Crystals that contain tungsten and their formation energies

We calculated the formation energies of 12 crystals that contain tungsten with PBEsol, using SIESTA, and the results are listed below. Unlike the other columns, the mean atomic mass is taken from the formula and not from the calculations.

```
crystal            mean atomic mass (u)  formation energy (eV/atom)
TiWO5 (Pm)                           45                       -2.56
W3MoO12 (Pmm2)                       52                       -2.15
WSnO5 (Pm)                           55                       -1.78
WGe2SnO8 (Cmm2)                      48                       -1.69
Hf3W2MoN6 (P3)                       90                       -1.43
Zr2HfWBr12 (R-3m)                    94                       -1.09
W3MoS12 (P4)                         65                       -0.49
Ti2PdWSi4 (Pm)                       62                       -0.46
Ni8WMo (P4/m)                        75                       -0.13
NbW4 (R-3m)                         166                       -0.06
WMo (P2_1/m)                        140                       -0.01
TaCuW2 (F-43m)                      153                        0.25
```

On the whole, a higher mean atomic mass goes with a higher formation energy in this table. Expect some exceptions. Not every pair follows this. For Hf3W2MoN6 the mean atomic mass is 90 u and the formation energy is -1.43 eV/atom. For Ti2PdWSi4 they are 62 u and -0.46 eV/atom. So the higher mean atomic mass here comes with the lower formation energy. The 4 crystals that contain oxygen have a mean formation energy of -2.04 eV/atom. For the others the mean is -0.43 eV/atom. TaCuW2 comes out on top in formation energy, at 0.25 eV/atom, while TiWO5 sits at the bottom with -2.56 eV/atom.